### Band gap on the k-point mesh, volume per atom and formation energy of crystals that contain oxygen

The band gap on the k-point mesh, volume per atom and formation energy shown below were computed for 8 crystals that contain oxygen using PBE+U in VASP. A gap below 0.1 eV counts as zero.

| crystal | structure | gap on the k-point mesh (eV) | volume per atom (Å³) | formation energy (eV/atom) |
|---|---|---|---|---|
| FeBi2O4 | P4/ncc | 2.1 | 16.44 | -1.600 |
| CsFeGe3O8 | C2 | 3.1 | 18.01 | -2.069 |
| NaMnW2O8 | P2/c | 1.3 | 12.44 | -2.176 |
| CsV2BiO7 | Pmc2_1 | 1.8 | 14.49 | -2.198 |
| Li2V3GaO8 | P2/c | 1.3 | 10.69 | -2.447 |
| NaFeP2O7 | P2_1 | 2.7 | 12.57 | -2.517 |
| Tm2Mn2O7 | Fd-3m | 1.1 | 11.15 | -2.934 |
| SrTa2V2O11 | R-3m | 2.7 | 15.57 | -3.010 |

The volume per atom ranges from 10.69 Å³ for Li2V3GaO8 to 18.01 Å³ for CsFeGe3O8. A larger band gap on the k-point mesh generally goes along with a larger volume per atom in this set. An example of an exception is provided by NaFeP2O7 and FeBi2O4. The band gap on the k-point mesh is larger for NaFeP2O7 (2.7 eV) than for FeBi2O4 (2.1 eV), but the volume per atom is smaller for NaFeP2O7, at 12.57 Å³ against 16.44 Å³.